# Computed formation energy and mean nearest-neighbour distance of crystals that contain nitrogen

The table lists the formation energy and mean nearest-neighbour distance of 11 crystals that contain nitrogen, which we calculate with WC in Quantum ESPRESSO. Whether all of these crystals can be made lies beyond what such calculations show, and some are known only on paper.

```
crystal   structure  formation energy (eV/atom)  mean nearest-neighbour distance (Å)
ZrNbN2       P4/mmm                      -1.553                                2.237
TaNbN        P4/nmm                      -0.826                                2.209
Ti2Ta2CN       P3m1                      -0.961                                2.125
TaVN         P4/nmm                      -0.992                                2.110
Ti4CN3       P4/mmm                      -1.712                                2.106
TiN       rock salt                      -1.946                                2.106
AlGaAsN        P3m1                      -0.267                                2.087
Ta2V2CN        P3m1                      -0.761                                2.068
ZnSiN2         P3m1                      -0.586                                1.782
NaN3           R-3m                      -0.141                                1.519
SiC2N4        Pn-3m                      -0.227                                1.277
```

Of all entries, ZrNbN2 has the largest mean nearest-neighbour distance, at 2.237 Å, and SiC2N4 has the smallest, at 1.277 Å. Crystals with a larger mean nearest-neighbour distance mostly have a lower formation energy. One exception involves TaNbN and Ti4CN3. The mean nearest-neighbour distance of TaNbN is larger (2.209 Å against 2.106 Å), but its formation energy is higher (-0.826 eV/atom against -1.712 eV/atom).